# Gap between filled and empty levels and maximum atomic spin moment for a set of point defects in crystals that contain lithium

This table holds 6 point defects in crystals that contain lithium. Each row gives the gap between filled and empty levels and maximum atomic spin moment, calculated with PBE+D3(BJ) in VASP. All structures are first relaxed with PBEsol. Only then do we compute the values.

```
crystal  crystal structure                                                                defect  gap between filled and empty levels (eV)  max. spin moment of an atom (μB)
Li2IBr                P3m1                                          Br vacancy, cell of 35 atoms                                     0.694                              0.04
Li6MgF8              Fm-3m                             F vacancy (5-fold site), cell of 29 atoms                                     0.852                              0.07
LiCSN               P6_3mc                                                                 25% O                                     0.665                              0.30
LiH2BrO               Cmcm                                            Se-doped, cell of 40 atoms                                     0.000                              0.46
LiH                   R-3m  H vacancy, −2.4% biaxial strain in the (111) plane, cell of 53 atoms                                     0.873                              0.03
LiCl                  R-3m                        12.5% S, +1% biaxial strain in the (111) plane                                     0.000                              0.46
```

Crystals with a larger gap between filled and empty levels mostly have a smaller maximum atomic spin moment. The Br vacancy in Li2IBr has a gap between filled and empty levels of 0.694 eV and a maximum atomic spin moment of 0.04 μB. The F vacancy in Li6MgF8 has a larger gap between filled and empty levels, 0.852 eV. Its maximum atomic spin moment, 0.07 μB, is nonetheless larger. This pair goes against the trend.